The table gives density of states near the Fermi level, mean nearest-neighbour distance and density for 15 crystals that contain gallium, calculated with PBEsol in Quantum ESPRESSO 7.5. Unlike the other columns, mean atomic mass follows from the formula alone.

| crystal | mean atomic mass (u) | DOS within 0.2 eV of the Fermi level (states/eV per atom) | mean nearest-neighbour distance (Å) | density (g/cm³) |
|---|---|---|---|---|
| LaGaCd (P-6m2) | 107.01 | 0.819 | 2.9183 | 7.3 |
| Al2Ga (CdI2 type) | 41.23 | 0.371 | 2.8481 | 4.1 |
| LiGa2Pd (Heusler) | 63.20 | 0.222 | 2.6316 | 7.5 |
| Ga2RhRu (P4/mmm) | 85.86 | 0.352 | 2.5871 | 10.7 |
| ZnGa2 (fluorite) | 68.28 | 0.333 | 2.5857 | 6.4 |
| AlGaNiRu (P4mm) | 64.12 | 0.349 | 2.5314 | 8.4 |
| Al2GaPt2 (P3m1) | 102.77 | 0.175 | 2.5170 | 10.7 |
| KGaSeO (Pmm2) | 50.95 | 0.208 | 2.2126 | 3.8 |
| GaBSbP (Pmm2) | 58.32 | 0.304 | 2.1444 | 5.2 |
| AlGa3As2N2 (P3m1) | 51.75 | 0.127 | 2.0883 | 5.3 |
| Cr3GaO (Pm-3m) | 48.34 | 0.946 | 2.0470 | 7.4 |
| GaCo3N (Pm-3m) | 52.11 | 0.668 | 1.9987 | 8.6 |
| Al3Ga2AsN4 (Imm2) | 35.13 | 0.127 | 1.9806 | 4.6 |
| Al2GaAsN4 (I-42m) | 31.83 | 0.120 | 1.9469 | 4.5 |
| GaCuO2 (R3m) | 41.32 | 0.359 | 1.8999 | 5.8 |

The smallest mean nearest-neighbour distance is that of GaCuO2, 1.8999 Å. The largest is that of LaGaCd, 2.9183 Å. The tendency is for the mean nearest-neighbour distance to be larger in crystals whose mean atomic mass is higher. GaBSbP goes against this. Its mean atomic mass is higher than that of Al2Ga (58.32 u against 41.23 u), yet its mean nearest-neighbour distance is smaller (2.1444 Å against 2.8481 Å).